Table of band gap and ionisation energy for films that contain hafnium

This table covers 9 films that contain hafnium. Their band gap and ionisation energy were obtained from calculations with PBE in GPAW.

| crystal | crystal structure | film | band gap (eV) | ionisation energy (eV) |
|---|---|---|---|---|
| Ba2HfO4(001) | I4/mmm | 6.8 Å | 2.526 | 3.62 |
| CaHfPN(11-20) | R3m | 5.3 Å | 1.291 | 4.10 |
| HfPtGe2(100) | Pmn2_1 | 3.9 Å | 0.000 | 4.15 |
| Zr2Hf3O10(001) | – | 8 Å, Zr at the surface | 2.936 | 5.05 |
| BaSrZrHfO6(100) | I-4 | 8.8 Å | 3.537 | 5.73 |
| HfCdO3(001) | C2/m | 7.1 Å | 2.674 | 6.17 |
| ZrHfTi2O8(100) | I-4m2 | 3.4 Å | 3.287 | 7.01 |
| HfO2(010) | Pca2_1 | 5.0 Å | 3.494 | 7.17 |
| HfTiO4(110) | I4_1/amd | 4.8 Å | 3.113 | 7.55 |

Crystals with a larger band gap generally have a higher ionisation energy as well. One departure from the trend concerns BaSrZrHfO6(100) and HfTiO4(110). The band gap is 3.537 eV for BaSrZrHfO6(100) and 3.113 eV for HfTiO4(110), while the ionisation energy is 5.73 eV and 7.55 eV respectively, so the ionisation energy of BaSrZrHfO6(100) is lower. Among the crystals listed, HfTiO4(110) has the highest ionisation energy, at 7.55 eV, and Ba2HfO4(001) the lowest ionisation energy, at 3.62 eV.